### Crystals that contain oxygen: bulk modulus, mean nearest-neighbour distance and band gap

This data set contains 11 crystals that contain oxygen. For each, VASP with PBEsol provides the calculated bulk modulus, mean nearest-neighbour distance and band gap.

| crystal | structure | bulk modulus (GPa) | mean nearest-neighbour distance (Å) | band gap (eV) |
|---|---|---|---|---|
| Ba6GeSnO2 | Fm-3m | 41.68 | 2.90 | 0.000 |
| Ca6GeSnO2 | P4/mmm | 61.60 | 2.56 | 0.000 |
| SrCa3O4 | Pm-3m | 108.73 | 2.44 | 3.227 |
| Sr2HfPbO6 | Fm-3m | 150.27 | 2.22 | 2.595 |
| K2TaBiO6 | Amm2 | 111.74 | 2.16 | 0.000 |
| AlAgO3 | cubic perovskite | 158.44 | 2.12 | 0.000 |
| CaAlPO | P6_3mc | 80.94 | 2.05 | 2.242 |
| MgScGaO4 | Imma | 161.75 | 2.01 | 3.340 |
| HfTiW2O8 | Cmmm | 262.58 | 1.99 | 0.000 |
| W3MoO12 | P4/mmm | 240.91 | 1.90 | 0.205 |
| InCu3Rh2O6 | C2/m | 165.34 | 1.89 | 0.740 |

The data show a tendency for the bulk modulus to fall as the mean nearest-neighbour distance rises, so crystals with a larger mean nearest-neighbour distance mostly show a lower bulk modulus. Compare Sr2HfPbO6 with CaAlPO: Sr2HfPbO6 has a larger mean nearest-neighbour distance (2.22 Å against 2.05 Å), and still its bulk modulus is higher (150.27 GPa against 80.94 GPa). Expect band gaps from PBEsol to be smaller than measured band gaps in most cases.